# Maximum atomic spin moment and defect formation energy of nitrogen interstitials in crystals that contain nitrogen

With PBE in VASP, the maximum atomic spin moment and defect formation energy were calculated for 10 nitrogen interstitials in crystals that contain nitrogen. The table collects the results.

```
crystal    crystal structure                            defect  max. spin moment of an atom (μB)  defect formation energy (eV)
Al4GaN5                 C2/m  N interstitial, cell of 31 atoms                             0.212                           4.8
Ge3N4                   P31c  N interstitial, cell of 29 atoms                             0.318                           4.2
Si5GeN8                   Pm  N interstitial, cell of 29 atoms                             0.330                           5.2
Si3N4                   P31c  N interstitial, cell of 29 atoms                             0.345                           7.0
AlN                 wurtzite  N interstitial, cell of 49 atoms                             0.378                           4.7
GaInN2                  P3m1  N interstitial, cell of 37 atoms                             0.382                           3.2
InAlN2                  P3m1  N interstitial, cell of 37 atoms                             0.401                           2.9
AlGaInN3                P3m1  N interstitial, cell of 37 atoms                             0.408                           3.2
Al2GaInN4                 Pm  N interstitial, cell of 33 atoms                             0.433                           3.2
Fe3N                  P6_322  N interstitial, cell of 25 atoms                             2.116                           0.5
```

As a tendency, maximum atomic spin moment drops as defect formation energy grows. Entries with a higher defect formation energy generally show a smaller maximum atomic spin moment. Against this tendency, the N interstitial in Si3N4 has a higher defect formation energy than the N interstitial in Al4GaN5 (7.0 eV against 4.8 eV) but a larger maximum atomic spin moment (0.345 μB against 0.212 μB). The largest maximum atomic spin moment in the table belongs to the N interstitial in Fe3N, at 2.116 μB, and the smallest to the N interstitial in Al4GaN5, at 0.212 μB.

Defect energies refer to atoms exchanged with the pure elements, and every defect is neutral.